Survey of crystals that contain tantalum: minimum direct gap and density

Below are 8 crystals that contain tantalum with their minimum direct gap and density. Every value comes from an r2SCAN+D3(BJ) calculation in the unnamed code.

\begin{tabular}{lrrr}
\hline
crystal & structure & minimum direct gap (eV) & density (g/cm³) \\
\hline
TaAgO3 & Fd-3m & 1.954 & 7.987 \\
TaAlO4 & P-4m2 & 3.530 & 7.739 \\
YTaO4 & P2/c & 4.996 & 7.604 \\
LiTaO3 & R3c & 4.422 & 7.544 \\
ScTaO4 & C2/c & 4.430 & 7.370 \\
Ca2TaSbO6 & I4/m & 1.758 & 5.899 \\
TaVO5 & Pmn2\_1 & 2.206 & 5.752 \\
Ca2TaAlO6 & P4/mmm & 2.744 & 5.574 \\
\hline
\end{tabular}

YTaO4 has the largest minimum direct gap in the table, 4.996 eV, and Ca2TaSbO6 has the smallest, at 1.758 eV. No clear connection between the minimum direct gap and the density appears among these crystals.